We calculated the density of states near the Fermi level and mean nearest-neighbour distance of 16 crystals of two elements. The method was PBE. The calculations ran in SIESTA. The mean atomic mass was not calculated. It is taken from the formula.

| crystal | DOS within 0.2 eV of the Fermi level (states/eV per atom) | mean atomic mass (u) | mean nearest-neighbour distance (Å) |
|---|---|---|---|
| MnFe3 (C2/m) | 1.74 | 55.62 | 2.4378 |
| FePt3 (C2/m) | 1.06 | 160.27 | 2.7166 |
| NbOs2 (cubic Laves) | 1.04 | 157.79 | 2.7270 |
| LuI2 (fluorite) | 0.80 | 142.92 | 3.2285 |
| AgW (Cmmm) | 0.71 | 145.86 | 2.7072 |
| YCu (CsCl type) | 0.59 | 76.23 | 3.0021 |
| Pd4Se (P-42_1c) | 0.50 | 100.93 | 2.5223 |
| Cd7Sn (P4/mmm) | 0.37 | 113.20 | 3.1368 |
| Au3As (Cu3Au type) | 0.35 | 166.46 | 2.9805 |
| FeB4 (Pnnm) | 0.34 | 19.82 | 1.7746 |
| YAl3 (Cu3Au type) | 0.33 | 42.46 | 3.0111 |
| Cu3As (Cu3Au type) | 0.30 | 66.39 | 2.6627 |
| AlCu (C2/m) | 0.21 | 45.26 | 2.4814 |
| Si3Ge (C2) | 0.10 | 39.22 | 2.3846 |
| MoB4 (Immm) | 0.08 | 27.84 | 1.8749 |
| LaH3 (Fm-3m) | 0.04 | 35.48 | 2.4148 |

LuI2 has the largest mean nearest-neighbour distance, with 3.2285 Å. FeB4 has the smallest, with 1.7746 Å. Crystals with a higher mean atomic mass mostly have a larger mean nearest-neighbour distance as well. Compare AgW with YAl3. AgW has a mean atomic mass of 145.86 u, YAl3 one of 42.46 u. Still, AgW has a smaller mean nearest-neighbour distance, with 2.7072 Å against 3.0111 Å.